**Minimum direct gaps of crystals of space group P6_3/mmc**

Calculations with HSE06@PBE, run in GPAW, provide the minimum direct gaps of the 12 crystals of space group P6_3/mmc in the table below. The crystal structures come from an earlier relaxation with PBE. We take the mean atomic mass from the chemical formula. No calculation is needed for it.

| crystal | minimum direct gap (eV) | mean atomic mass (u) |
|---|---|---|
| YAuO2 | 3.5 | 79.47 |
| K3Sb | 0.9 | 59.76 |
| Na3Sb | 1.0 | 47.68 |
| LiNbS2 | 2.0 | 40.99 |
| AlInO3 | 4.1 | 37.96 |
| Li3Sb | 2.5 | 35.65 |
| NaBeAs | 2.0 | 35.64 |
| LiNbO2 | 2.4 | 32.96 |
| CaReH9 | 4.5 | 21.40 |
| SiO2 | 7.1 | 20.03 |
| LiAlO2 | 5.4 | 16.48 |
| NaLiO | 4.5 | 15.31 |

Of all entries, SiO2 has the largest minimum direct gap, at 7.1 eV, and K3Sb the smallest minimum direct gap, at 0.9 eV. The mean atomic mass and the minimum direct gap tend to move in opposite directions: a higher mean atomic mass usually comes with a smaller minimum direct gap. The tendency does not hold for YAuO2 and NaBeAs. Although YAuO2 has a higher mean atomic mass (79.47 u against 35.64 u), its minimum direct gap is larger than that of NaBeAs (3.5 eV against 2.0 eV). The series Li3Sb 2.5 eV, Na3Sb 1.0 eV, K3Sb 0.9 eV replaces one element by heavier members of its group, and the minimum direct gap falls at every step.